Consider the following 11 crystals that contain oxygen. Their band gaps were calculated using SIESTA at the PW91 level, and the results are given in the table. Before these calculations were made, each structure was relaxed using PBE. The mean atomic mass listed here is fixed by the formula and is not part of the computed data.

| crystal | mean atomic mass (u) | band gap (eV) |
|---|---|---|
| Si3GeO8 (Immm) | 23.7 | 3.395 |
| GaBiO4 (P3_121) | 57.1 | 0.988 |
| K2TaNbO6 (P-31c) | 44.8 | 3.702 |
| Ba2HfTiO6 (P4/mmm) | 59.7 | 1.761 |
| TaPb2BiO6 (P4/mmm) | 90.0 | 0.000 |
| SrZrO3 (Imma) | 45.4 | 3.475 |
| BaSrHfNbO6 (F-43m) | 59.2 | 0.000 |
| SrRuO3 (I4/mcm) | 47.3 | 0.000 |
| Al2O3 (Ia-3) | 20.4 | 5.239 |
| La2MnSiO6 (P-1) | 45.7 | 1.746 |
| LaScO3 (P6_3/mmc) | 46.4 | 3.255 |

As a general tendency, where the mean atomic mass is higher, the band gap is smaller. Compare Ba2HfTiO6 with SrRuO3. The mean atomic mass of Ba2HfTiO6 is higher (59.7 u against 47.3 u), while its band gap is larger (1.761 eV against 0.000 eV).

Band gaps calculated with PW91 are usually smaller than measured ones. Calculations of this kind do not show whether all of these crystals can be made, and some of them exist only on paper.